**Crystals of space group Pmm2: density of states near the Fermi level, volume per atom, formation energy and density**

For 12 crystals of space group Pmm2, the density of states near the Fermi level, volume per atom, formation energy and density were calculated in VASP 6.6.1 at the PBEsol level and are listed in the table.

```json
[
  {"crystal": "VMoN2", "DOS within 0.2 eV of the Fermi level (states/eV per atom)": 0.459, "volume per atom (Å³)": 9.16, "formation energy (eV/atom)": -0.994, "density (g/cm³)": 7.9},
  {"crystal": "GaCu6Sn", "DOS within 0.2 eV of the Fermi level (states/eV per atom)": 0.281, "volume per atom (Å³)": 12.95, "formation energy (eV/atom)": -0.063, "density (g/cm³)": 9.1},
  {"crystal": "NiRu", "DOS within 0.2 eV of the Fermi level (states/eV per atom)": 1.251, "volume per atom (Å³)": 11.94, "formation energy (eV/atom)": 0.100, "density (g/cm³)": 11.1},
  {"crystal": "La2Al3Sn", "DOS within 0.2 eV of the Fermi level (states/eV per atom)": 0.428, "volume per atom (Å³)": 25.20, "formation energy (eV/atom)": -0.557, "density (g/cm³)": 5.2},
  {"crystal": "AlInSbN", "DOS within 0.2 eV of the Fermi level (states/eV per atom)": 0.289, "volume per atom (Å³)": 20.43, "formation energy (eV/atom)": -0.171, "density (g/cm³)": 5.6},
  {"crystal": "MnNi6Pt", "DOS within 0.2 eV of the Fermi level (states/eV per atom)": 1.385, "volume per atom (Å³)": 11.30, "formation energy (eV/atom)": -0.049, "density (g/cm³)": 11.1},
  {"crystal": "TiNbMo2Si4", "DOS within 0.2 eV of the Fermi level (states/eV per atom)": 0.509, "volume per atom (Å³)": 14.66, "formation energy (eV/atom)": -0.404, "density (g/cm³)": 6.3},
  {"crystal": "Y2ScNb", "DOS within 0.2 eV of the Fermi level (states/eV per atom)": 1.226, "volume per atom (Å³)": 24.76, "formation energy (eV/atom)": 0.231, "density (g/cm³)": 5.3},
  {"crystal": "MnFeCo2Pt4", "DOS within 0.2 eV of the Fermi level (states/eV per atom)": 0.902, "volume per atom (Å³)": 13.28, "formation energy (eV/atom)": -0.181, "density (g/cm³)": 15.8},
  {"crystal": "CoCu3", "DOS within 0.2 eV of the Fermi level (states/eV per atom)": 0.838, "volume per atom (Å³)": 11.11, "formation energy (eV/atom)": 0.137, "density (g/cm³)": 9.3},
  {"crystal": "TaNbMo2P4", "DOS within 0.2 eV of the Fermi level (states/eV per atom)": 0.361, "volume per atom (Å³)": 14.82, "formation energy (eV/atom)": -0.903, "density (g/cm³)": 8.3},
  {"crystal": "AlGaAsN", "DOS within 0.2 eV of the Fermi level (states/eV per atom)": 0.168, "volume per atom (Å³)": 16.03, "formation energy (eV/atom)": -0.383, "density (g/cm³)": 4.8}
]
```

Crystals with a larger volume per atom mostly have a lower density. MnFeCo2Pt4 and VMoN2 break the pattern. MnFeCo2Pt4 has the larger volume per atom, 13.28 Å³ to 9.16 Å³, but its density is higher, 15.8 g/cm³ to 7.9 g/cm³. Although the atoms of MnFeCo2Pt4 take up more room than those of VMoN2, they are heavier on average: 126.12 u against 43.73 u. Density is mean atomic mass over volume per atom, so the heavier atoms make MnFeCo2Pt4 the denser crystal. The density is highest for MnFeCo2Pt4 and lowest for AlGaAsN, with values of 15.8 g/cm³ and 4.8 g/cm³. The 3 crystals that contain aluminium have a mean density of 5.2 g/cm³, the others one of 9.4 g/cm³.

Not every crystal listed here is known to be possible to make, and some exist only as calculations.